Values of defect formation energy and density of states near the Fermi level for 7 point defects in crystals that contain carbon follow. They were calculated with PBE in VASP.

| crystal | crystal structure | defect | defect formation energy (eV) | DOS within 0.4 eV of the Fermi level (states/eV per atom) |
|---|---|---|---|---|
| Si7C3 | R3m | C vacancy (site 3 of 3), cell of 29 atoms | -0.875 | 0.2 |
| TiTaNbC3 | P2/m | Nb-on-Ta antisite, cell of 24 atoms | 0.150 | 0.3 |
| W2C | Pbcn | C vacancy, cell of 23 atoms | 0.320 | 0.5 |
| Fe8CN | Fm-3m | C-on-N antisite, cell of 40 atoms | 0.646 | 1.1 |
| La2C3 | I-43d | La vacancy, cell of 39 atoms | 1.943 | 0.5 |
| Hf4TiCN4 | R3m | N vacancy (site 1 of 4), cell of 29 atoms | 2.759 | 0.3 |
| Hf3CN2 | I4/mmm | Hf vacancy (next to 1 C and 5 N), cell of 29 atoms | 3.018 | 0.2 |

The defect formation energy is highest for the Hf vacancy in Hf3CN2 (3.018 eV) and lowest for the C vacancy in Si7C3 (-0.875 eV). Density of states near the Fermi level and defect formation energy show no clear relation in this table. Mean defect formation energy: 2.141 eV for the 3 crystals that contain nitrogen, 0.385 eV for the rest. The defects are neutral, and their energies refer to atoms exchanged with the pure elements.